The entries in the table are the minimum direct gaps of 13 crystals of four elements, computed with revTPSS in VASP. The atomic positions and cell shapes had already been relaxed with PBE before the present calculations. Unlike the other columns, the mean atomic mass needs no calculation. It is fixed by the formula alone.

```json
[
  {"crystal": "CdPbTeSe", "structure": "R3m", "mean atomic mass (u)": 131.5, "minimum direct gap (eV)": 0.92},
  {"crystal": "CuHgSBr", "structure": "Pmma", "mean atomic mass (u)": 94.0, "minimum direct gap (eV)": 0.57},
  {"crystal": "BaCdSO", "structure": "R3m", "mean atomic mass (u)": 74.4, "minimum direct gap (eV)": 1.83},
  {"crystal": "NbAlPb2O6", "structure": "P4/mmm", "mean atomic mass (u)": 63.0, "minimum direct gap (eV)": 0.86},
  {"crystal": "La2ScTaO7", "structure": "Cmmm", "mean atomic mass (u)": 56.0, "minimum direct gap (eV)": 2.94},
  {"crystal": "LaFe2BiO6", "structure": "R3", "mean atomic mass (u)": 55.6, "minimum direct gap (eV)": 1.14},
  {"crystal": "InFe2BiO6", "structure": "R3", "mean atomic mass (u)": 53.1, "minimum direct gap (eV)": 0.97},
  {"crystal": "MgZnW2O8", "structure": "P2", "mean atomic mass (u)": 48.8, "minimum direct gap (eV)": 3.22},
  {"crystal": "AlGaIn2O6", "structure": "R3", "mean atomic mass (u)": 42.2, "minimum direct gap (eV)": 2.03},
  {"crystal": "SrLi2Nb2O7", "structure": "I4/mmm", "mean atomic mass (u)": 33.3, "minimum direct gap (eV)": 1.90},
  {"crystal": "Si2GeSnO8", "structure": "Cmm2", "mean atomic mass (u)": 31.3, "minimum direct gap (eV)": 2.27},
  {"crystal": "ZnAl4CdO8", "structure": "F-43m", "mean atomic mass (u)": 29.6, "minimum direct gap (eV)": 3.08},
  {"crystal": "YAl2BN4", "structure": "P3m1", "mean atomic mass (u)": 26.2, "minimum direct gap (eV)": 2.05}
]
```

The largest minimum direct gap in the table belongs to MgZnW2O8 (3.22 eV), the smallest to CuHgSBr (0.57 eV). The mean atomic mass and the minimum direct gap run roughly against each other: a higher mean atomic mass usually comes with a smaller minimum direct gap. The trend does not hold for La2ScTaO7 and SrLi2Nb2O7. With 56.0 u, La2ScTaO7 has the higher mean atomic mass (against 33.3 u for SrLi2Nb2O7), but its minimum direct gap is larger: 2.94 eV against 1.90 eV. A further exception is found for MgZnW2O8 and YAl2BN4. The mean atomic mass of MgZnW2O8 is higher (48.8 u against 26.2 u), yet its minimum direct gap is larger (3.22 eV against 2.05 eV).